# Calculated values of work function, maximum atomic spin moment and surface energy for films with (001) faces that contain sulfur

Using VASP 6.6.1 with PBE, the work function, maximum atomic spin moment and surface energy were calculated for 6 films with (001) faces that contain sulfur, and the table below presents them side by side.

```
crystal	crystal structure	film	work function (eV)	max. spin moment of an atom (μB)	surface energy (J/m²)
EuS(001)	rock salt	8.8 Å	2.4	6.6	0.475
MnS(001)	rock salt	5.1 Å	4.3	4.2	0.268
NdS(001)	rock salt	5.8 Å	2.4	3.3	0.557
KMnS2(001)	C2/c	7.3 Å	4.5	3.0	0.540
Ti2FeS4(001)	C2/m	10.5 Å	4.6	2.7	0.353
V4GaS8(001)	F-43m	9.7 Å	5.1	1.4	0.277
```

On the whole, the work function and the maximum atomic spin moment move in opposite directions: where the work function is larger, the maximum atomic spin moment is mostly smaller, with some exceptions. Compare MnS(001) with NdS(001): MnS(001) has the larger work function, 4.3 eV against 2.4 eV, while its maximum atomic spin moment of 4.2 μB is larger than the 3.3 μB of NdS(001). EuS(001) stands out with a maximum atomic spin moment of 6.6 μB, the largest in the table, while the maximum atomic spin moment of V4GaS8(001), at 1.4 μB, is the smallest.